The lattice parameter a and density of states near the Fermi level of 10 crystals of space group P-6m2 that contain nitrogen were calculated with SIESTA at the LDA level and are collected in the table.

```
crystal  a (Å)  DOS within 0.2 eV of the Fermi level (states/eV per atom)
Zr3HfN4  3.136                                                      0.280
ZnSiN2   3.113                                                      0.259
CuSiN2   3.059                                                      0.254
TaNb3N4  2.944                                                      0.194
Nb2VN3   2.862                                                      0.150
BeSiN2   2.903                                                      0.114
AgHgN    3.850                                                      0.104
Ta2NbN3  2.913                                                      0.082
InB3N4   2.936                                                      0.072
GaInN2   3.549                                                      0.015
```

The density of states near the Fermi level ranges from 0.015 states/eV per atom for GaInN2 to 0.280 states/eV per atom for Zr3HfN4. In this table there is no clear relation between lattice parameter a and density of states near the Fermi level. Although their lattice parameters a are close, at 2.944 Å for TaNb3N4 and 2.913 Å for Ta2NbN3, the densities of states near the Fermi level differ clearly: 0.194 states/eV per atom against 0.082 states/eV per atom. Splitting the table, the 3 crystals that contain silicon give a mean density of states near the Fermi level of 0.209 states/eV per atom, the remainder 0.128 states/eV per atom.